Below are Debye temperatures for 12 crystals of two elements. These are calculated values, obtained with MACE-MPA-0+D3(BJ) in MACE. Unlike the other columns, the mean atomic mass follows directly from the formula.

| crystal | structure | elastic Debye temperature (K) | mean atomic mass (u) |
|---|---|---|---|
| MgS | rock salt | 601 | 28.18 |
| NbP | I4_1md | 569 | 61.94 |
| TiO2 | I4_1/amd | 561 | 26.62 |
| HfO2 | Pca2_1 | 484 | 70.16 |
| HfO2 | rutile | 478 | 70.16 |
| RuAs2 | Pnnm | 477 | 83.64 |
| Y2O3 | R-3c | 465 | 45.16 |
| OsAs2 | Pnnm | 453 | 113.36 |
| MgTe | rock salt | 262 | 75.95 |
| MgSe | wurtzite | 252 | 51.64 |
| ZnTe | P6_222 | 233 | 96.49 |
| AgI | wurtzite | 89 | 117.39 |

The Debye temperature ranges from 89 K for AgI to 601 K for MgS. A higher mean atomic mass tends to go with a lower Debye temperature. This is a tendency, not a strict rule. The tendency does not hold for RuAs2 and MgSe. Here RuAs2 has the higher mean atomic mass, 83.64 u against 51.64 u, but a higher Debye temperature, 477 K against 252 K.